**Computed band gaps across crystals of space group P-6m2**

Calculations with HSE06 in VASP give the band gaps shown here. The set holds 16 crystals of space group P-6m2. The structures were relaxed beforehand with r2SCAN, a different method. The calculations do not give the mean atomic mass. It follows directly from the formula.

| crystal | mean atomic mass (u) | band gap (eV) |
|---|---|---|
| ScGaIn2O6 | 44.03 | 3.5 |
| BaSrO2 | 64.24 | 4.1 |
| Y2ScAlO6 | 34.57 | 4.9 |
| V2SiS2N2 | 31.73 | 0.0 |
| SiSn | 73.40 | 0.7 |
| Si5Ge | 35.51 | 1.0 |
| YNbN2 | 52.46 | 0.0 |
| La2ZrS2N2 | 65.88 | 1.1 |
| SnSiO4 | 35.13 | 4.7 |
| Mg2CrMoN4 | 31.57 | 0.0 |
| Ga2SbAs | 84.03 | 0.0 |
| Y2GaInS6 | 55.47 | 1.3 |
| Sc2BeP2S | 32.16 | 1.2 |
| Nb2VN3 | 46.46 | 0.0 |
| Y5GaN6 | 49.86 | 2.0 |
| MgZnO2 | 30.42 | 3.0 |

- Si5Ge and SnSiO4 have nearly the same mean atomic mass, 35.51 u and 35.13 u. Their band gap differs clearly: 1.0 eV against 4.7 eV.
- Knowing the mean atomic mass of a crystal here does not help predict its band gap.
- A mean band gap of 4.0 eV holds for the 5 crystals that contain oxygen. The remaining crystals average 0.7 eV.

Keep in mind one limit. These calculations cannot tell whether every crystal here can be made. Some of them exist only on paper.